**Hafnium vacancies: gap between filled and empty levels, maximum shift of a host atom and outward shift of the neighbours**

For each of 14 hafnium vacancies, the table gives the gap between filled and empty levels, maximum shift of a host atom and outward shift of the neighbours as calculated with PBEsol in the unnamed code.

```
crystal     crystal structure                                                      defect  gap between filled and empty levels (eV)  max. shift of a host atom (Å)  mean outward shift of neighbours (Å)
Hf2SeS3                     –  Hf vacancy (next to 5 S and 1 Se), sheet, cell of 35 atoms                                      1.18                          2.197                                −0.357
HfTiPb2O6                P4mm                                Hf vacancy, cell of 39 atoms                                      0.80                          1.625                                 0.148
HfPbO3                   Pbam                                Hf vacancy, cell of 39 atoms                                      0.76                          0.776                                 0.226
Hf2N2O                   C2/m          Hf vacancy (next to 4 N and 3 O), cell of 29 atoms                                      0.25                          1.113                                 0.048
ZrHfO4                P-42_1m                                Hf vacancy, cell of 23 atoms                                      0.10                          0.786                                 0.271
HfTiO4                   C2/m                                Hf vacancy, cell of 35 atoms                                      0.04                          1.372                                 0.262
HfTiTe4                     –                         Hf vacancy, sheet, cell of 35 atoms                                      0.00                          0.234                                −0.119
Hf3N4                   I-43d                                Hf vacancy, cell of 27 atoms                                      0.00                          0.762                                 0.480
HfGeO4                 I4_1/a                                Hf vacancy, cell of 23 atoms                                      0.00                          0.486                                 0.206
Hf2AlPt2Sb              I-42d                                Hf vacancy, cell of 23 atoms                                      0.00                          0.135                                −0.017
HfO2                   P2_1/c                                Hf vacancy, cell of 23 atoms                                      0.00                          0.509                                 0.198
HfTiSe4                    Pc                                Hf vacancy, cell of 23 atoms                                      0.00                          0.750                                 0.060
ZrHf3O8                  Pmm2                  Hf vacancy (site 2 of 2), cell of 23 atoms                                      0.00                          0.180                                 0.139
HfCdO3                    R3c                                Hf vacancy, cell of 69 atoms                                      0.00                          0.805                                 0.165
```

The largest outward shift of the neighbours in the table belongs to the Hf vacancy in Hf3N4, at 0.480 Å, and the smallest to the Hf vacancy in Hf2SeS3, at −0.357 Å. No clear pattern links the maximum shift of a host atom to the outward shift of the neighbours in these data. Taking the 9 crystals that contain oxygen separately gives a mean outward shift of the neighbours of 0.185 Å, while the remaining crystals average 0.009 Å.